### Computed maximum zone-centre phonon frequency without LO shift and isotopically pure lattice thermal conductivity at 300 K for a set of crystals of space group R3m

For 11 crystals of space group R3m, the maximum zone-centre phonon frequency without LO shift and isotopically pure lattice thermal conductivity at 300 K were calculated with r2SCAN in the unnamed plane-wave code. The results follow. Unlike the other columns, the mean atomic mass requires no calculation, only the formula.

```
crystal     max. phonon at Γ, no LO shift (cm⁻¹)  lattice thermal conductivity at 300 K, single isotopes (W/(m K))  mean atomic mass (u)
B5SbAs3P                                     766                                                             256.8                  43.2
Al5As3P2                                     460                                                              54.5                  42.2
Si3Ge5                                       479                                                              46.6                  55.9
Al5SbAs3P                                    436                                                              38.5                  51.2
Ga5As3P2                                     376                                                              34.5                  63.5
Ga5SbAs3P                                    356                                                              23.4                  72.6
AlIn4As2P3                                   433                                                              19.7                  72.9
Ge5Sn3                                       269                                                              13.4                  89.9
In5SbAs3P                                    307                                                              12.8                  95.2
GaIn6Sb7                                     205                                                              11.1                 115.1
Zn5Cd2Se7                                    240                                                               6.0                  78.9
```

The maximum zone-centre phonon frequency without LO shift and the isotopically pure lattice thermal conductivity at 300 K broadly increase together across the table. An exception is Si3Ge5. With a higher maximum zone-centre phonon frequency without LO shift than Al5As3P2 (479 cm⁻¹ and 460 cm⁻¹), it has the lower isotopically pure lattice thermal conductivity at 300 K (46.6 W/(m K) and 54.5 W/(m K)). Replacing one element by the next member of its group lowers the isotopically pure lattice thermal conductivity at 300 K at each step: B5SbAs3P 256.8 W/(m K), Al5SbAs3P 38.5 W/(m K), Ga5SbAs3P 23.4 W/(m K), In5SbAs3P 12.8 W/(m K). At the two ends of the range in isotopically pure lattice thermal conductivity at 300 K stand B5SbAs3P, with 256.8 W/(m K), and Zn5Cd2Se7, with 6.0 W/(m K).